Calculated values for crystals of four elements: mean nearest-neighbour distance and effective electron mass

The table that follows gives calculated values of mean nearest-neighbour distance and effective electron mass for 13 crystals of four elements. All calculations were run in SIESTA with LDA.

```
crystal      structure  mean nearest-neighbour distance (Å)  electron mass (mₑ)
LiGeBO4            I-4                                1.579                 0.6
TaVW2O11           R3m                                1.780                 0.7
TaNbAl2O8           Cm                                1.850                 1.3
ScAlGa2O6           R3                                1.910                 0.4
Li3TaNb2O9          Cm                                1.912                 1.0
Sr2TiSnO6         I4/m                                2.072                 0.6
Ba2ZrHfO6        Fm-3m                                2.235                 0.4
YSc2InN4            P1                                2.235                 0.3
Mg2SiGeAs4         I-4                                2.428                 0.1
Ga4In4Se5S3         Pm                                2.467                 0.1
Mg2CdHg2S5       I-4m2                                2.479                 0.1
MgZn3Cd3Se7        R3m                                2.494                 0.1
BaSrTl4O4         P2/m                                2.549                 0.3
```

No crystal in the table exceeds BaSrTl4O4 in mean nearest-neighbour distance (2.549 Å), and none falls below LiGeBO4 (1.579 Å). Broadly speaking, effective electron mass and mean nearest-neighbour distance move in opposite directions: the crystals whose effective electron mass is larger mostly show a smaller mean nearest-neighbour distance. The tendency is not without exceptions. Thus BaSrTl4O4 has a larger effective electron mass than Mg2SiGeAs4 (0.3 mₑ against 0.1 mₑ), yet its mean nearest-neighbour distance is larger: 2.549 Å compared with 2.428 Å.